### Comparison of density of states near the Fermi level and defect formation energy across hydrogen interstitials

Calculations with PBE in Quantum ESPRESSO 7.5 were carried out for 14 hydrogen interstitials, and the resulting density of states near the Fermi level and defect formation energy are tabulated below.

| crystal | crystal structure | defect | DOS within 0.4 eV of the Fermi level (states/eV per atom) | defect formation energy (eV) |
|---|---|---|---|---|
| ZrTiN2 | R-3m | H interstitial, cell of 33 atoms | 0.37 | 1.71 |
| WSi2 | I4/mmm | H interstitial, +1% biaxial strain in the (001) plane, cell of 28 atoms | 0.15 | 1.48 |
| LaB6 | Pm-3m | H interstitial, cell of 29 atoms | 0.12 | 1.38 |
| CrSi2 | I4/mmm | H interstitial, cell of 28 atoms | 0.18 | 1.32 |
| HfTiCN | R3m | H interstitial, cell of 29 atoms | 0.30 | 1.24 |
| TaN | WC type | H interstitial, cell of 37 atoms | 0.07 | 1.09 |
| Bi | R-3m | H interstitial, cell of 33 atoms | 0.27 | 1.00 |
| Ti2SnC | P6_3/mmc | H interstitial, cell of 33 atoms | 0.47 | 0.69 |
| VPt3 | Cu3Au type | H interstitial, cell of 33 atoms | 1.02 | 0.68 |
| ZrN | NiAs type | H interstitial, cell of 37 atoms | 0.26 | 0.62 |
| Cu2Ir | CdI2 type | H interstitial, −1.5% biaxial strain in the (0001) plane, cell of 28 atoms | 0.64 | 0.40 |
| Ru | hcp | H interstitial, cell of 37 atoms | 0.81 | 0.29 |
| Ni3Si | Cu3Au type | H interstitial, cell of 33 atoms | 0.49 | -0.09 |
| V | bcc | H interstitial, cell of 33 atoms | 1.53 | -0.36 |

On the whole, a higher density of states near the Fermi level is accompanied by a lower defect formation energy, though some exceptions occur. The trend does not hold for the H interstitial in ZrTiN2 and the H interstitial in TaN: although the H interstitial in ZrTiN2 has the higher density of states near the Fermi level of the two (0.37 states/eV per atom against 0.07 states/eV per atom), its defect formation energy of 1.71 eV is higher than the 1.09 eV of the H interstitial in TaN. The same is observed for the H interstitial in VPt3 relative to the H interstitial in Ni3Si: with 1.02 states/eV per atom against 0.49 states/eV per atom, the density of states near the Fermi level of the H interstitial in VPt3 is higher, and yet its defect formation energy is higher, at 0.68 eV compared with -0.09 eV. The highest density of states near the Fermi level in the table is found for the H interstitial in V, at 1.53 states/eV per atom, and the lowest density of states near the Fermi level for the H interstitial in TaN, at 0.07 states/eV per atom. All defects are taken as neutral. Their energies refer to atoms exchanged with the pure elements.